### Calculated volume per atom, minimum optical phonon frequency and transverse speed of sound for crystals of three elements

The table below lists volume per atom, minimum optical phonon frequency and transverse speed of sound for 9 crystals of three elements, calculated with PET-OMat-S in UPET 0.3.1.

```
crystal,structure,volume per atom (Å³),min. optical phonon at Γ (cm⁻¹),transverse speed of sound (km/s)
CdP2O6,P-31m,10.10,130.58,4.0
Al7CuRu8,I4/mmm,13.47,73.69,3.4
VMoGe4,P2_1/m,15.80,95.98,3.4
MnFe3Co2,P4/mmm,11.35,141.59,3.2
AlCoCu,Pmmm,14.22,100.68,3.1
ZrHfNi6,P-6m2,12.95,106.78,2.7
ZrNbAg2,Amm2,18.84,55.42,2.0
NbMnBi2,P-3m1,23.92,92.82,1.6
LaCeCu4,F-43m,17.89,79.67,1.4
```

- Crystals with a higher minimum optical phonon frequency mostly have a smaller volume per atom.
- VMoGe4 and Al7CuRu8 run against this tendency. VMoGe4 has the higher minimum optical phonon frequency, 95.98 cm⁻¹ against 73.69 cm⁻¹, yet its volume per atom is larger: 15.80 Å³ against 13.47 Å³.
- Of all entries, NbMnBi2 shows the largest volume per atom and CdP2O6 the smallest: 23.92 Å³ against 10.10 Å³.